Values of maximum atomic spin moment and volume per atom calculated for crystals of space group R-3

The table lists the calculated maximum atomic spin moment and volume per atom of 13 crystals of space group R-3. All values were obtained with PBEsol in VASP.

| crystal | max. spin moment of an atom (μB) | volume per atom (Å³) |
|---|---|---|
| Co3TeO6 | 2.54 | 10.79 |
| NbVIn2O6 | 1.42 | 11.57 |
| CaMnC2O6 | 4.48 | 11.07 |
| Cr3FeS8 | 2.18 | 14.18 |
| MnCdC2O6 | 4.48 | 10.74 |
| MnSnO3 | 4.44 | 11.97 |
| Ba2CuB6O12 | 0.67 | 11.29 |
| NdMo6Se8 | 3.11 | 20.06 |
| VCrF6 | 2.91 | 11.90 |
| FeCo6 | 2.48 | 10.50 |
| MnZnO3 | 2.63 | 9.67 |
| MgMnC2O6 | 4.50 | 9.67 |
| MnFeBi2O6 | 3.50 | 11.55 |

No clear relation between the maximum atomic spin moment and the volume per atom is apparent in this table. Averaged over the 9 crystals that contain oxygen, the volume per atom is 10.92 Å³. For the other crystals, the average is 14.16 Å³.